**Outward shift of the neighbours and maximum shift of a host atom in point defects in crystals that contain arsenic**

The table below lists the outward shift of the neighbours and maximum shift of a host atom of 11 point defects in crystals that contain arsenic. I calculated all values with PBEsol in Quantum ESPRESSO.

<table>
<tr><th>crystal</th><th>crystal structure</th><th>defect</th><th>mean outward shift of neighbours (Å)</th><th>max. shift of a host atom (Å)</th></tr>
<tr><td>Sr2AsF</td><td>P4/mmm</td><td>As vacancy, −3% biaxial strain in the (001) plane, cell of 31 atoms</td><td>0.070</td><td>0.071</td></tr>
<tr><td>Al3As2P</td><td>P3m1</td><td>P-on-Al antisite (next to 1 As and 3 P), +1.2% biaxial strain in the (0001) plane, cell of 24 atoms</td><td>−0.006</td><td>0.084</td></tr>
<tr><td>Al3InAs3P</td><td>Amm2</td><td>P-on-Al antisite (next to 4 As), cell of 32 atoms</td><td>0.048</td><td>0.092</td></tr>
<tr><td>Ga5SbAs2P2</td><td>R3m</td><td>Sb-on-As antisite (site 1 of 2), cell of 30 atoms</td><td>0.129</td><td>0.174</td></tr>
<tr><td>K2Be2AsP</td><td>P-6m2</td><td>Be vacancy (next to 3 P), cell of 23 atoms</td><td>0.184</td><td>0.184</td></tr>
<tr><td>GaIn4As5</td><td>R3m</td><td>In vacancy (site 2 of 4), cell of 29 atoms</td><td>−0.412</td><td>0.483</td></tr>
<tr><td>In3AsP2</td><td>P3m1</td><td>P vacancy (site 2 of 2), cell of 23 atoms</td><td>−0.197</td><td>0.513</td></tr>
<tr><td>In4Sb3As</td><td>P-43m</td><td>Sb vacancy, cell of 31 atoms</td><td>−0.534</td><td>0.582</td></tr>
<tr><td>In8As5P3</td><td>Pm</td><td>As vacancy (site 2 of 5), cell of 31 atoms</td><td>−0.193</td><td>0.615</td></tr>
<tr><td>In2BSbAs2</td><td>Imm2</td><td>B-on-Sb antisite, cell of 30 atoms</td><td>−0.521</td><td>0.812</td></tr>
<tr><td>Al2GaIn3As6</td><td>P3m1</td><td>Al vacancy (site 2 of 2), cell of 35 atoms</td><td>−0.560</td><td>2.058</td></tr>
</table>

If I sort the table by maximum shift of a host atom, the Al vacancy in Al2GaIn3As6 comes out on top at 2.058 Å and the As vacancy in Sr2AsF at the bottom at 0.071 Å. Crystals with a larger maximum shift of a host atom mostly turn out to have a smaller outward shift of the neighbours. The tendency does not hold for the Be vacancy in K2Be2AsP compared with the P-on-Al antisite in Al3As2P. Although the maximum shift of a host atom of the Be vacancy in K2Be2AsP is larger (0.184 Å against 0.084 Å), its outward shift of the neighbours, 0.184 Å, is larger than the −0.006 Å of the P-on-Al antisite in Al3As2P.